**A comparison of lattice parameter a and bulk modulus across crystals with the cubic perovskite structure**

Listed below are 8 crystals with the cubic perovskite structure, each with its lattice parameter a and bulk modulus, all calculated with r2SCAN as implemented in VASP.

| crystal | a (Å) | bulk modulus (GPa) |
|---|---|---|
| CaMoO3 | 3.933 | 206.62 |
| BaTaO3 | 4.096 | 195.60 |
| SrHfO3 | 4.105 | 180.09 |
| BaNbO3 | 4.136 | 185.33 |
| CsHgCl3 | 5.330 | 34.44 |
| CsSnCl3 | 5.573 | 26.16 |
| CsSnBr3 | 5.819 | 22.16 |
| CsSnI3 | 6.243 | 17.49 |

A larger lattice parameter a is, for the most part, accompanied by a lower bulk modulus. BaNbO3 departs from this trend. Its lattice parameter a is larger than that of SrHfO3 (4.136 Å against 4.105 Å), yet its bulk modulus is higher (185.33 GPa against 180.09 GPa).